Using PET-OMat-S as implemented in UPET, the defect formation energy and maximum shift of a host atom were calculated for 10 nitrogen vacancies. The results are shown below.

| crystal | crystal structure | defect | defect formation energy (eV) | max. shift of a host atom (Å) |
|---|---|---|---|---|
| ScInN2 | R-3m | N vacancy (next to 6 Sc), cell of 31 atoms | 3.86 | 0.1 |
| Si2GeN4 | Cc | N vacancy (site 4 of 4), cell of 27 atoms | 3.60 | 0.2 |
| Sc2AlInN4 | P3m1 | N vacancy (next to 1 Al and 3 Sc), cell of 31 atoms | 3.41 | 0.1 |
| Ti2NbMoN4 | P3m1 | N vacancy (next to 3 Nb and 3 Ti), cell of 31 atoms | 3.20 | 0.0 |
| Y3Al2GaIn2N8 | Cm | N vacancy (next to 2 Al, 1 Ga and 3 Y), cell of 31 atoms | 3.05 | 0.5 |
| ZrNbN2 | P-6m2 | N vacancy, cell of 35 atoms | 2.62 | 0.1 |
| Al2Ga2InN5 | R3m | N vacancy (next to 3 Ga and 1 In), cell of 29 atoms | 2.36 | 0.2 |
| Ti5Nb2N7 | C2/m | N vacancy (site 1 of 4), cell of 41 atoms | 2.10 | 0.1 |
| InAlN2 | R3m | N vacancy (next to 1 Al), cell of 27 atoms | 1.11 | 0.2 |
| PaN | rock salt | N vacancy, cell of 31 atoms | 1.08 | 0.0 |

The highest defect formation energy in the table is that of the N vacancy in ScInN2, at 3.86 eV. At the other end stands the N vacancy in PaN, with 1.08 eV. For this set, the maximum shift of a host atom and the defect formation energy appear to be unrelated. Each defect is neutral, and its energy is taken relative to the pure elements with which atoms are exchanged.